**Germanium-doped crystals: density of states near the Fermi level and substitution energy**

Here are 8 germanium-doped crystals. For each I give the density of states near the Fermi level and substitution energy as I calculated them at the PBEsol level with GPAW.

```
crystal     crystal structure                                                                defect  DOS within 0.4 eV of the Fermi level (states/eV per atom)  substitution energy (eV)
InBP2                     R3m                                            Ge-doped, cell of 28 atoms                                                      0.165                     -0.14
TaGa3                  I4/mmm                                            Ge-doped, cell of 36 atoms                                                      0.291                      0.78
NbSi2                  I4/mmm                                            Ge-doped, cell of 27 atoms                                                      0.340                      0.35
CoCuSi4                  R-3m  Ge-doped, +4.5% biaxial strain in the (0001) plane, cell of 24 atoms                                                      0.341                      0.34
SrNiCuAs2               I-4m2                                            Ge-doped, cell of 25 atoms                                                      0.393                      0.21
GaIn2Te2Se               P3m1                                            Ge-doped, cell of 24 atoms                                                      0.416                      0.37
LiGaPdCl6               P-31c                                            Ge-doped, cell of 36 atoms                                                      0.459                      0.85
SrMgCuSb2                P3m1                                            Ge-doped, cell of 30 atoms                                                      0.480                      1.03
```

Ge-doped SrMgCuSb2 comes out on top in density of states near the Fermi level at 0.480 states/eV per atom, while Ge-doped InBP2 sits at the bottom with 0.165 states/eV per atom. I see a general trend: a higher density of states near the Fermi level usually comes with a higher substitution energy. Compare Ge-doped SrNiCuAs2 with Ge-doped TaGa3. The density of states near the Fermi level of Ge-doped SrNiCuAs2 is 0.393 states/eV per atom, that of Ge-doped TaGa3 0.291 states/eV per atom, but the substitution energy of Ge-doped SrNiCuAs2, 0.21 eV, is lower than that of Ge-doped TaGa3, 0.78 eV. All defects here are neutral. I computed their energies with atoms exchanged with the pure elements.